**Crystals of space group Cmcm that contain oxygen: volume per atom and band gap**

The volume per atom and band gap of 10 crystals of space group Cmcm that contain oxygen are shown below. They were computed with Quantum ESPRESSO at the PBEsol level. The column for mean atomic mass is taken from the formula of each crystal. It is not a calculated result.

\begin{tabular}{lrrr}
\hline
crystal & volume per atom (Å³) & mean atomic mass (u) & band gap (eV) \\
\hline
VAlO4 & 10.79 & 23.7 & 3.155 \\
CaPtO3 & 11.28 & 56.6 & 1.209 \\
VGaO4 & 11.49 & 30.8 & 3.111 \\
Y3TaO7 & 12.96 & 50.9 & 3.514 \\
VInO4 & 13.50 & 38.3 & 3.123 \\
LiNbO3 & 13.88 & 29.6 & 3.389 \\
Zr3N2O3 & 14.11 & 43.7 & 2.811 \\
PbBiClO2 & 19.20 & 96.7 & 1.903 \\
RbAuO2 & 21.54 & 78.6 & 1.547 \\
BaBiClO2 & 21.55 & 82.8 & 3.209 \\
\hline
\end{tabular}

The smallest volume per atom is found for VAlO4, with 10.79 Å³. The largest is found for BaBiClO2, with 21.55 Å³. Crystals with a larger volume per atom mostly have a higher mean atomic mass as well. LiNbO3 and CaPtO3 are an exception. LiNbO3 has the larger volume per atom (13.88 Å³ against 11.28 Å³). Yet its mean atomic mass is lower, at 29.6 u against 56.6 u. The 3 crystals that contain vanadium have a mean volume per atom of 11.93 Å³. The others have a mean of 16.36 Å³. The volume per atom increases steadily along the series VAlO4 10.79 Å³, VGaO4 11.49 Å³, VInO4 13.50 Å³.